# Computed band gaps of crystals that contain nitrogen

For 10 crystals that contain nitrogen, the table gives the band gaps that PySCF 2.15.1 yields at the PBE level. We take the crystal structures as relaxed with PBEsol and do not relax them again. The formula alone fixes the mean atomic mass, so the calculations do not affect it.

```
crystal    structure  band gap (eV)  mean atomic mass (u)
BN          wurtzite           5.28                  12.4
Li2PCN          I4mm           2.36                  14.2
Al5InN6         P2/m           3.37                  27.8
Si4GeSnN8         Pm           2.96                  29.7
GaAlN2        P4/mmm           1.04                  31.2
CrN        rock salt           0.00                  33.0
Al2In3BN6       P31m           0.89                  41.1
VMoN2          P-3m1           0.00                  43.7
Ga5InN6         P2/m           0.00                  45.6
Y2GaN3          P3m1           0.62                  48.3
```

Where the mean atomic mass is higher, the band gap is usually smaller. An exception is Y2GaN3, whose mean atomic mass of 48.3 u is higher than that of CrN (33.0 u), while its band gap, 0.62 eV, is larger than that of CrN, 0.00 eV. Splitting the table, we find a mean band gap of 0.55 eV for the 3 crystals that contain gallium and of 2.12 eV for all others.